## Crystals of space group Cmmm: formation energy and mean nearest-neighbour distance

Here are 9 crystals of space group Cmmm with their formation energy and mean nearest-neighbour distance. The values were calculated with PET-OMat-S+D3(BJ), using UPET.

| crystal | formation energy (eV/atom) | mean nearest-neighbour distance (Å) |
|---|---|---|
| Ga3InN4 | −0.058 | 2.15 |
| Al3InN4 | −0.885 | 2.06 |
| VI2Cl2 | −1.039 | 2.43 |
| NbSbCl8 | −1.198 | 2.40 |
| YScInN3 | −1.255 | 2.29 |
| TaSbCl8 | −1.263 | 2.39 |
| Y3InN4 | −1.418 | 2.39 |
| Sc4AlInN6 | −1.543 | 2.16 |
| Sc3InN4 | −1.544 | 2.24 |

In this table the formation energy and the mean nearest-neighbour distance show no clear relation to each other.